**Net spin moment per atom and Fermi velocity for a set of crystals that contain aluminium**

Using FLEUR MaX-R8.1 with LDA, we calculated the net spin moment per atom and Fermi velocity of 8 crystals that contain aluminium. Here are the numbers. For the structures, we relied on a prior relaxation with PBEsol.

```
crystal,structure,net moment per atom (μB),mean Fermi velocity (×10⁵ m/s)
AlFe3,Fm-3m,1.28,1.817
AlCoPt,half-Heusler,0.57,2.185
MnAl3,Cu3Au type,0.48,3.964
VAl2Ge,P4/mmm,0.25,3.264
CrAlRu2,Heusler,0.23,1.985
AlCo,WC type,0.17,3.755
Al2CoNi,P4/mmm,0.00,3.866
CrAlFe2,Heusler,0.00,1.331
```

Comparing the Fermi velocity with the net spin moment per atom across the table shows no clear pattern.